Computed mean nearest-neighbour distance and ionisation energy of films with (11-20) faces

Here 9 films with (11-20) faces appear with their mean nearest-neighbour distance and ionisation energy, each computed with r2SCAN using VASP.

| crystal | crystal structure | film | mean nearest-neighbour distance (Å) | ionisation energy (eV) |
|---|---|---|---|---|
| K2PtC2(11-20) | P-3m1 | 7.6 Å | 2.0332 | 2.59 |
| Rb2PtC2(11-20) | P-3m1 | 11.0 Å | 2.0882 | 1.93 |
| CsLuS2(11-20) | R-3m | 5.9 Å | 2.8300 | 4.00 |
| MgZnO2(11-20) | R3m | 8.1 Å | 1.9163 | 5.67 |
| Si3C(11-20) | P3m1 | 8.4 Å | 1.9831 | 4.82 |
| AlSb(11-20) | wurtzite | 6.5 Å | 2.6533 | 5.31 |
| SrBi2O6(11-20) | P-31m | 8.4 Å | 2.1109 | 7.22 |
| VGe2B(11-20) | P3m1 | 7.2 Å | 2.1116 | 4.81 |
| K4HgP2(11-20) | R-3m | 11.2 Å | 2.8514 | 2.71 |

SrBi2O6(11-20) has the highest ionisation energy in the table, 7.22 eV, and Rb2PtC2(11-20) the lowest, 1.93 eV. Sorting by the mean nearest-neighbour distance leaves the ionisation energy without any clear pattern.